We calculated the electron affinity and ionisation energy of 10 films that contain oxygen using PBEsol+D3(BJ) as implemented in SIESTA, and the results are collected in the following table. Prior to these calculations, all structures were relaxed with PBE.

```json
[
  {"crystal": "GeSnO4(100)", "crystal structure": "Pmn2_1", "film": "4.6 Å", "electron affinity (eV)": 6.65, "ionisation energy (eV)": 6.720},
  {"crystal": "SnSiO4(100)", "crystal structure": "P-42_1m", "film": "4.5 Å", "electron affinity (eV)": 5.45, "ionisation energy (eV)": 7.882},
  {"crystal": "SiGeO4(001)", "crystal structure": "P2_1", "film": "21.4 Å", "electron affinity (eV)": 5.41, "ionisation energy (eV)": 7.924},
  {"crystal": "AlInHgO4(11-20)", "crystal structure": "R3m", "film": "8.4 Å", "electron affinity (eV)": 5.05, "ionisation energy (eV)": 6.113},
  {"crystal": "MgPbO2(100)", "crystal structure": "P4/nmm", "film": "9.6 Å", "electron affinity (eV)": 3.37, "ionisation energy (eV)": 4.859},
  {"crystal": "Mg2ZnO3(010)", "crystal structure": "Immm", "film": "6.4 Å", "electron affinity (eV)": 2.42, "ionisation energy (eV)": 4.933},
  {"crystal": "LiAlO2(11-20)", "crystal structure": "R-3m", "film": "8.5 Å", "electron affinity (eV)": 2.37, "ionisation energy (eV)": 5.941},
  {"crystal": "Al2O3(0001)", "crystal structure": "R-3c", "film": "4.4 Å", "electron affinity (eV)": 2.23, "ionisation energy (eV)": 5.738},
  {"crystal": "MgBe3O4(010)", "crystal structure": "Cm", "film": "7.1 Å", "electron affinity (eV)": 1.64, "ionisation energy (eV)": 5.914},
  {"crystal": "LaSO(110)", "crystal structure": "Cmce", "film": "8.1 Å", "electron affinity (eV)": 1.62, "ionisation energy (eV)": 3.569}
]
```

Among the crystals in the table, SiGeO4(001) has the highest ionisation energy (7.924 eV), whereas LaSO(110) has the lowest (3.569 eV). In general, a larger electron affinity goes along with a higher ionisation energy in this set.

This trend does not hold for every pair, however. Of MgPbO2(100) and MgBe3O4(010), MgPbO2(100) has the larger electron affinity (3.37 eV against 1.64 eV), yet its ionisation energy (4.859 eV) is lower than that of MgBe3O4(010) (5.914 eV). An additional exception appears for GeSnO4(100) and SiGeO4(001), where the larger electron affinity belongs to GeSnO4(100) (6.65 eV, as opposed to 5.41 eV) even though the ionisation energy of GeSnO4(100) is lower (6.720 eV compared with 7.924 eV). The electron affinity of MgBe3O4(010) (1.64 eV) is close to that of LaSO(110) (1.62 eV), yet the two differ markedly in ionisation energy, with 5.914 eV against 3.569 eV.